The table below gives formation energy, shear modulus and bulk modulus for 17 crystals that contain tantalum, calculated with PET-OMat-S using UPET 0.3.1. The column with the mean atomic mass was not calculated. It is simply worked out from the chemical formula.

| crystal | structure | formation energy (eV/atom) | mean atomic mass (u) | shear modulus (GPa) | bulk modulus (GPa) |
|---|---|---|---|---|---|
| Ta2NbCrP4 | Pmm2 | -0.76 | 78.84 | 105.63 | 184.74 |
| TaAl10Cu | R-3 | -0.07 | 42.86 | 32.12 | 91.50 |
| Ta2NbVSi2 | P3m1 | 0.03 | 93.65 | 36.42 | 159.11 |
| Ta4Co2WMo | P4/mmm | -0.10 | 140.18 | 87.37 | 202.61 |
| TiTaCoRu | P4mm | -0.40 | 97.20 | 74.47 | 200.96 |
| Zr3Ta3In4 | Amm2 | 0.13 | 127.58 | 58.72 | 116.88 |
| TaNbN | P4/nmm | -0.72 | 95.95 | 81.57 | 248.23 |
| Ti3Ta3Si2C4 | P3m1 | -0.76 | 65.89 | 126.95 | 210.47 |
| TaW2Mo | P4/mmm | -0.07 | 161.15 | 97.30 | 257.48 |
| Ta3NbN2 | P3m1 | -0.83 | 110.63 | 80.11 | 244.80 |
| HfTaCrN3 | P3m1 | -1.07 | 75.58 | 120.54 | 263.50 |
| TiTaW2Si4 | Pmm2 | -0.22 | 88.60 | 61.75 | 178.90 |
| TaAlCoIr | P4mm | -0.59 | 114.77 | 93.81 | 214.78 |
| Ta6AlPt | P-4m2 | -0.30 | 163.47 | 72.18 | 190.40 |
| Ta5VC3N3 | Imm2 | -0.70 | 86.15 | 158.75 | 281.48 |
| TiTaNbSi6 | P2 | -0.52 | 54.47 | 120.11 | 164.34 |
| TaVMo2P4 | Pmm2 | -0.76 | 68.46 | 123.37 | 190.52 |

As a rule, the formation energy is lower where the shear modulus is higher. This is a tendency, not a strict law. Compare TiTaNbSi6 with Ta3NbN2. Although TiTaNbSi6 has the higher shear modulus (120.11 GPa, against 80.11 GPa), its formation energy of -0.52 eV/atom is higher than the -0.83 eV/atom of Ta3NbN2.